# Exercise: band gaps of crystals of two elements

The band gaps of 6 crystals of two elements are given below. These values come from calculations with RPBE+D3 in GPAW. All crystal structures had been optimized with r2SCAN before the calculations. Note on the mass column: it comes from the formula alone, not from the calculations.

```
crystal             mean atomic mass (u)  band gap (eV)
InAs (zinc blende)                    95            0.0
Ga2S3 (R-3)                           47            0.5
GaAs (wurtzite)                       72            0.6
SiC (P3m1)                            20            2.1
SnO2 (P6_222)                         50            2.1
SiO2 (P6_222)                         20            6.0
```

Compare any two crystals in the table. In most cases, the one with the higher mean atomic mass has the smaller band gap. An example against the trend is GaAs compared with Ga2S3. With 72 u against 47 u, GaAs has the higher mean atomic mass. Its band gap, however, is larger: 0.6 eV against 0.5 eV. The band gap ranges from 0.0 eV for InAs to 6.0 eV for SiO2. So SiO2 has the largest value, and InAs has the smallest.